Using the unnamed code at the PBEsol level, we obtained the distance to the site's neighbours, change in volume per atom and gap between filled and empty levels of 7 point defects in crystals that contain oxygen, as listed below.

| crystal | crystal structure | defect | mean distance to neighbours (Å) | change in volume (%) | gap between filled and empty levels (eV) |
|---|---|---|---|---|---|
| K2TaNbO6 | Pm | Ti-doped, cell of 40 atoms | 1.99 | −0.453 | 0.00 |
| Mg2ZnO3 | P-3m1 | Li-doped, cell of 54 atoms | 2.16 | −0.549 | 0.00 |
| Ba2ZrTiO6 | Fm-3m | N-doped, cell of 40 atoms | 2.06 | 0.547 | 0.00 |
| Sr2SnO4 | Cmce | Bi-doped, cell of 28 atoms | 2.20 | 4.082 | 0.03 |
| SiO2 | P4_12_12 | 6.25% Au | 1.93 | −1.241 | 0.33 |
| LiLa2FeO6 | R-3 | S-doped, cell of 40 atoms | 2.17 | 3.769 | 0.39 |
| Ta2O5 | C2/c | Ag-doped, cell of 28 atoms | 2.01 | −0.888 | 0.47 |

No clear relation between change in volume per atom and gap between filled and empty levels is apparent in this table.